For 9 crystals that contain yttrium I calculated the effective electron mass and minimum direct gap with r2SCAN+rVV10, using VASP, and collected the results below. Structures: relaxed earlier with PBEsol, then used as they were. The mean atomic mass column isn't a calculated result. It follows directly from the formula.

| crystal | structure | electron mass (mₑ) | minimum direct gap (eV) | mean atomic mass (u) |
|---|---|---|---|---|
| YAlO3 | R32 | 0.529 | 5.0 | 32.78 |
| YScGaN3 | Imm2 | 0.377 | 2.1 | 40.93 |
| LaYO3 | P3m1 | 0.975 | 4.8 | 55.16 |
| YScInN3 | Imm2 | 0.411 | 1.9 | 48.45 |
| LaYSc2O6 | P-3m1 | 0.929 | 3.7 | 41.37 |
| YAlN2 | R-3m | 0.333 | 2.6 | 35.98 |
| YAsO4 | I4_1/a | 0.503 | 4.5 | 37.97 |
| YInO3 | R32 | 0.344 | 3.4 | 50.34 |
| YScN2 | P3m1 | 0.205 | 1.0 | 40.47 |

The effective electron mass runs from 0.205 mₑ for YScN2 up to 0.975 mₑ for LaYO3. Minimum direct gap and effective electron mass tend to move together here. The crystals with a larger minimum direct gap mostly show a larger effective electron mass. Compare YAlN2 and YScInN3: YAlN2 has a minimum direct gap of 2.6 eV and YScInN3 one of 1.9 eV, so YAlN2 has the larger minimum direct gap. Its effective electron mass is smaller, though: 0.333 mₑ for YAlN2, 0.411 mₑ for YScInN3. Averaged over the 5 crystals that contain oxygen, the effective electron mass is 0.656 mₑ. For the rest it is 0.332 mₑ.